For 8 crystals that contain zinc, the table reports the formation energy and minimum direct gap as calculated with r2SCAN+D3(BJ) in GPAW 26.7.0. The calculations do not produce the mean atomic mass. The formula alone determines it.

\begin{tabular}{lrrr}
\hline
crystal & mean atomic mass (u) & formation energy (eV/atom) & minimum direct gap (eV) \\
\hline
ZnSnTeSe (P-6m2) & 98 & -0.23 & 0.7 \\
ZnHgSe2 (R3m) & 106 & -0.52 & 0.3 \\
ZnSe (P4/nmm) & 72 & -0.64 & 2.1 \\
Zn2HgS3 (P3m1) & 71 & -0.76 & 1.2 \\
MgZnI4 (P2/m) & 100 & -1.15 & 2.8 \\
ZnSnO2 (P4mm) & 54 & -1.27 & 2.2 \\
ZnSn5O6 (P4mm) & 63 & -1.34 & 1.5 \\
ZnO (rock salt) & 41 & -1.55 & 3.1 \\
\hline
\end{tabular}

In most pairs of crystals, the one with the larger minimum direct gap has the lower formation energy. One exception involves MgZnI4 and ZnSn5O6. The minimum direct gap of MgZnI4 (2.8 eV) exceeds that of ZnSn5O6 (1.5 eV), while its formation energy (-1.15 eV/atom) is higher than that of ZnSn5O6 (-1.34 eV/atom). ZnO shows the largest minimum direct gap in the table, at 3.1 eV, while ZnHgSe2 shows the smallest minimum direct gap, at 0.3 eV. Among the crystals that contain selenium, 3 in number, the minimum direct gap averages 1.0 eV. Among the rest it averages 2.2 eV.